For 8 crystals that contain tungsten, minimum direct gaps were calculated with G0W0@PBE in VASP, and the table gives the results. Structures come from an earlier relaxation with r2SCAN+rVV10. The mean atomic mass is not a calculated result but follows from the formula.

\begin{tabular}{lrrr}
\hline
crystal & structure & mean atomic mass (u) & minimum direct gap (eV) \\
\hline
WCl6 & Im-3m & 56.65 & 4.1 \\
WMo3S8 & Pmm2 & 60.68 & 2.0 \\
WTeSe & P6\_3mc & 130.14 & 1.6 \\
W4TeSe3S4 & Pm & 102.34 & 1.6 \\
WMo3Se8 & Pmm2 & 91.95 & 1.6 \\
W2Te2SeS & P3m1 & 122.32 & 1.5 \\
W2TeS3 & P3m1 & 98.58 & 1.4 \\
W4Te7Se & Pm & 142.29 & 1.2 \\
\hline
\end{tabular}

Crystals with a larger minimum direct gap mostly have a lower mean atomic mass. WTeSe and W2TeS3 go against this tendency. The minimum direct gap of WTeSe is 1.6 eV and that of W2TeS3 is 1.4 eV, but the mean atomic mass of WTeSe, 130.14 u, is higher than that of W2TeS3, 98.58 u. The minimum direct gap averages 1.5 eV among the 5 crystals that contain tellurium and 2.6 eV among the rest.